The mean nearest-neighbour distance, work function and surface energy given below were computed for 11 films that contain silicon at the LDA level, with VASP used for all runs.

\begin{tabular}{lrrrrr}
\hline
crystal & crystal structure & film & mean nearest-neighbour distance (Å) & work function (eV) & surface energy (J/m²) \\
\hline
CoSi2(111) & fluorite & 18.3 Å & 2.280 & 5.277 & 1.805 \\
Co3NiSi2(010) & P2\_1/m & 7.3 Å & 2.256 & 5.188 & 2.848 \\
PtIrSi2(100) & Pmn2\_1 & 5.3 Å & 2.345 & 5.121 & 2.224 \\
NiIr2Si6(100) & Immm & 5.9 Å & 2.330 & 5.091 & 1.670 \\
CoNi2Si6(100) & Immm & 3.8 Å & 2.272 & 4.912 & 1.747 \\
Ni2SiGe(001) & P2\_1 & 9.1 Å & 2.272 & 4.797 & 1.038 \\
NiSi2(111) & fluorite & 15.6 Å & 2.304 & 4.752 & 1.278 \\
NiPdSiGe(010) & Pmc2\_1 & 11.8 Å & 2.332 & 4.626 & 1.917 \\
W2MoSi6(001) & C222 & 6.6 Å & 2.512 & 4.563 & 2.402 \\
SrAg2Si2(100) & I4/mmm & 6.5 Å & 2.568 & 4.111 & 1.205 \\
TiSi(100) & Cmmm & 3.6 Å & 2.643 & 3.975 & 1.885 \\
\hline
\end{tabular}

No consistent tendency linking work function to surface energy can be made out from these data. The lowest surface energy is obtained for Ni2SiGe(001) (1.038 J/m²) and the highest surface energy for Co3NiSi2(010) (2.848 J/m²).